**Calculated maximum zone-centre phonon frequency without LO shift and density of crystals of space group Pm**

Below are the maximum zone-centre phonon frequency without LO shift and density of 12 crystals of space group Pm. The values come from MACE-MPA-0 calculations done in MACE 0.3.16, not from measurement.

\begin{tabular}{lrr}
\hline
crystal & max. phonon at Γ, no LO shift (cm⁻¹) & density (g/cm³) \\
\hline
TiV2WO8 & 720.28 & 5.721 \\
Ni3RuSi3Ge & 382.22 & 6.956 \\
ZrSiGeN4 & 772.46 & 4.413 \\
TiNbV2O8 & 719.20 & 4.592 \\
Fe3Ni3AsP2 & 370.55 & 7.751 \\
Ti2NiWSi4 & 421.95 & 6.755 \\
Nb3PtSi4 & 376.99 & 7.998 \\
Zr4Ni4Si3Ge & 362.71 & 6.825 \\
Ti2Ta2CN & 590.82 & 10.174 \\
Zr2TiPb3O9 & 714.41 & 7.502 \\
CoPtSiGe & 359.60 & 10.374 \\
Ti2CoWSi4 & 413.30 & 6.842 \\
\hline
\end{tabular}

CoPtSiGe has the highest density in the table, 10.374 g/cm³, and ZrSiGeN4 the lowest, 4.413 g/cm³. In most cases, the crystal with the higher maximum zone-centre phonon frequency without LO shift has the lower density. Against the tendency, the density of Ti2Ta2CN is higher than that of Zr4Ni4Si3Ge (10.174 g/cm³ against 6.825 g/cm³), even though Ti2Ta2CN has the higher maximum zone-centre phonon frequency without LO shift (590.82 cm⁻¹ against 362.71 cm⁻¹). TiNbV2O8 and Zr2TiPb3O9 have nearly the same maximum zone-centre phonon frequency without LO shift (719.20 cm⁻¹ and 714.41 cm⁻¹), but clearly different density: 4.592 g/cm³ against 7.502 g/cm³. Splitting the table helps here: 3 crystals contain oxygen, with a mean density of 5.938 g/cm³, while the other crystals average 7.565 g/cm³.